### Crystals that contain barium, effective electron mass and minimum direct gap

Calculated effective electron mass and minimum direct gap of 8 crystals that contain barium are given below. Method: GLLB-SC. Program: GPAW. The calculations use structures relaxed earlier with PBEsol. Mean atomic mass: from the formula, not from the calculations.

| crystal | structure | mean atomic mass (u) | electron mass (mₑ) | minimum direct gap (eV) |
|---|---|---|---|---|
| BaTeSe | Cc | 115 | 0.148 | 1.18 |
| BaCa2F6 | P-3m1 | 37 | 0.569 | 12.64 |
| BaH2 | Pnma | 46 | 0.623 | 6.09 |
| Ba2PI | R-3m | 108 | 0.479 | 2.80 |
| Ba2TiSnO6 | Amm2 | 54 | 0.450 | 4.66 |
| Ba2ZrTiO6 | Fm-3m | 51 | 0.777 | 4.75 |
| BaSeS | Cc | 83 | 0.288 | 2.12 |
| BaSnTe2 | R-3m | 128 | 0.240 | 2.19 |

Effective electron mass ranges from 0.148 mₑ for BaTeSe to 0.777 mₑ for Ba2ZrTiO6. As a tendency, effective electron mass is larger in crystals whose minimum direct gap is larger. Against the tendency: minimum direct gap 12.64 eV for BaCa2F6 and 4.75 eV for Ba2ZrTiO6, effective electron mass 0.569 mₑ and 0.777 mₑ. The effective electron mass of BaCa2F6 is thus smaller despite its larger minimum direct gap. Although Ba2TiSnO6 and Ba2ZrTiO6 are nearly equal in minimum direct gap, at 4.66 eV and 4.75 eV, their effective electron mass differs clearly, at 0.450 mₑ and 0.777 mₑ.